**Ionisation energy, surface energy and minimum direct gap of films with (11-20) faces that contain arsenic**

Calculated quantities: ionisation energy, surface energy and minimum direct gap. Set: 16 films with (11-20) faces that contain arsenic. Method: PBEsol. Program: unnamed code.

```
crystal,crystal structure,film,ionisation energy (eV),surface energy (J/m²),minimum direct gap (eV)
In4AsP3(11-20),P3m1,4.2 Å,5.52,0.5,1.9
Ga2AsP(11-20),P3m1,7.8 Å,5.36,0.7,1.7
In5As3P2(11-20),R3m,4.2 Å,5.22,0.5,1.7
In5Sb2AsP2(11-20),R3m,4.4 Å,5.09,0.4,1.6
Ga3As2P(11-20),P3m1,7.9 Å,5.09,0.7,1.4
GaIn3AsN3(11-20),P3m1,3.6 Å,5.40,0.5,1.4
Ga3AlAs4(11-20),R3m,8.0 Å,5.08,0.7,1.4
Ga4SbAsP2(11-20),R3m,8.0 Å,4.98,0.6,1.3
AlGa2SbAs2(11-20),P3m1,8.2 Å,4.91,0.6,1.2
In3AsP2(11-20),P3m1,10.5 Å,5.07,0.6,0.9
ZnInAsTe(11-20),R3m,6.4 Å,5.04,0.5,0.7
SrZnCdAs2(11-20),P3m1,8.6 Å,3.95,0.6,0.6
In5As3N2(11-20),R3m,5.9 Å,4.88,0.5,0.5
Ga5As3P2(11-20),R3m,5.9 Å,5.16,0.8,0.5
CuGeAsSe(11-20),R3m,7.9 Å,5.02,0.6,0.5
GaInBiAs(11-20),R3m,11.0 Å,4.40,0.5,0.3
```

Crystals with a larger minimum direct gap mostly have a higher ionisation energy as well. Ga4SbAsP2(11-20) and Ga5As3P2(11-20) deviate from this tendency. Ga4SbAsP2(11-20) has the larger minimum direct gap of the two (1.3 eV against 0.5 eV), yet its ionisation energy is lower than that of Ga5As3P2(11-20) (4.98 eV against 5.16 eV).